Crystals of two elements: maximum zone-centre phonon frequency without LO shift, density, shear modulus and Poisson's ratio

For 8 crystals of two elements, the table gives maximum zone-centre phonon frequency without LO shift, density, shear modulus and Poisson's ratio. The values come from PET-MAD-S 1.6+D3(BJ) calculations run in UPET 0.3.1.

```
crystal  structure  max. phonon at Γ, no LO shift (cm⁻¹)  density (g/cm³)  shear modulus (GPa)  Poisson's ratio
WSe2      P6_3/mmc                                312.88             9.09                24.11             0.25
Sb2Te3        Pnma                                177.01             6.20                 9.08             0.31
ZrSe2    CdI2 type                                251.29             5.43                23.23             0.24
TiSe5         Cmcm                                334.94             5.06                13.75             0.29
B6Sb          R-3m                               1008.17             4.37               144.67             0.18
GaS            R3m                                364.68             3.96                21.21             0.26
SbP5            Cm                                431.88             3.58                21.68             0.19
AsP5            Cm                                434.74             3.13                19.39             0.19
```

The highest shear modulus in the table belongs to B6Sb, at 144.67 GPa, and the lowest to Sb2Te3, at 9.08 GPa. As a rule, the entries with a higher shear modulus are those with a lower Poisson's ratio.

Compare WSe2 with AsP5. WSe2 has the higher shear modulus, 24.11 GPa against 19.39 GPa, and still its Poisson's ratio of 0.25 is higher than the 0.19 of AsP5. The 3 crystals that contain antimony have a mean shear modulus of 58.48 GPa, the others one of 20.34 GPa.